This table holds calculated density, lattice parameter c and mean nearest-neighbour distance for 14 crystals of space group Cm that contain oxygen, obtained with PBEsol in ABINIT 10.8.3.

| crystal | density (g/cm³) | c (Å) | mean nearest-neighbour distance (Å) |
|---|---|---|---|
| KPH2SeO3 | 2.797 | 6.0751 | 1.5319 |
| KPTeH2O3 | 3.151 | 6.4494 | 1.5639 |
| Li3AlGa2O6 | 3.718 | 5.4612 | 1.7947 |
| HfAl2MoO8 | 5.325 | 6.4439 | 1.8292 |
| Y2VGaO7 | 4.350 | 5.0505 | 1.8415 |
| HfAlGaMoO8 | 5.657 | 6.4735 | 1.8490 |
| Al2GaInO6 | 5.140 | 5.8511 | 1.8500 |
| ScAlGaInO6 | 4.973 | 5.9183 | 1.8651 |
| HfGa2MoO8 | 5.961 | 6.5783 | 1.8683 |
| Y2HfTiO7 | 5.123 | 5.3735 | 1.9369 |
| ZrHfTi2O8 | 5.417 | 7.7423 | 1.9582 |
| MgZnO2 | 4.280 | 7.6093 | 1.9668 |
| ZnCdO2 | 6.334 | 5.9504 | 2.0189 |
| BaSrTi2O6 | 5.657 | 7.8723 | 2.0521 |

A larger mean nearest-neighbour distance tended to go with a higher density. One exception was MgZnO2: its mean nearest-neighbour distance was larger than that of HfAlGaMoO8 (1.9668 Å against 1.8490 Å), yet its density was lower (4.280 g/cm³ against 5.657 g/cm³). Taken as a group, the 3 crystals that contain molybdenum averaged 5.648 g/cm³ in density, the remaining ones 4.631 g/cm³. The calculations gave no answer on whether each of these crystals can be made. Some have been described only on paper.